GPAW calculations with r2SCAN+D3(BJ) supplied the band gaps of the 13 crystals of three elements tabulated below. The geometries used here come from an earlier relaxation with PBEsol. Mean atomic masses in the table come directly from the formulas, not from the calculations.

| crystal | structure | mean atomic mass (u) | band gap (eV) |
|---|---|---|---|
| CaIF | P4/nmm | 62 | 4.66 |
| AlIn3P4 | I-42m | 62 | 1.75 |
| Ga2AsP | P-4m2 | 61 | 1.54 |
| MgCd3S4 | P-4m2 | 61 | 2.03 |
| Zn2SeS | P-4m2 | 60 | 2.23 |
| Al2BAs3 | Imm2 | 48 | 1.02 |
| Na4SeS | Pmmn | 34 | 2.76 |
| CaClF | P4/nmm | 32 | 6.26 |
| LiZnN | half-Heusler | 29 | 1.09 |
| GaAl3N4 | Cm | 26 | 4.18 |
| Al4N3F3 | C2 | 21 | 3.74 |
| B4AsN3 | P-43m | 20 | 0.80 |
| Li2SO4 | Cmcm | 16 | 7.05 |

No clear relation between band gap and mean atomic mass appears in this table. The band gap ranges from 0.80 eV for B4AsN3 to 7.05 eV for Li2SO4.